Calculations with Tersoff in LAMMPS gave the density and lattice parameter a for 15 crystals of space group Imm2, which are tabulated below.

```
crystal  density (g/cm³)   a (Å)
Si3Ge2               3.6  3.9082
Si9C                 2.5  3.5983
SiGe3                4.7  3.9596
Si2Ge                3.4  3.8942
SiC3                 3.2  2.9349
Si11Ge3              3.0  3.8775
Si9Ge                2.7  3.8575
Si2C                 3.0  3.2151
SiGe2                4.4  3.9463
Si3Ge                3.2  3.8819
Si5Ge                2.9  3.8684
SiGe9                5.1  3.9839
Si7Ge3               3.3  3.8937
SiGe5                4.9  3.9733
Si9Ge5               3.5  3.9044
```

The extremes of the density were 5.1 g/cm³ for SiGe9 and 2.5 g/cm³ for Si9C. A higher density was, as a rule, accompanied by a larger lattice parameter a. One deviation concerned SiC3 and Si5Ge. Although SiC3 had the higher density, with 3.2 g/cm³ against 2.9 g/cm³, its lattice parameter a (2.9349 Å) was smaller than that of Si5Ge (3.8684 Å).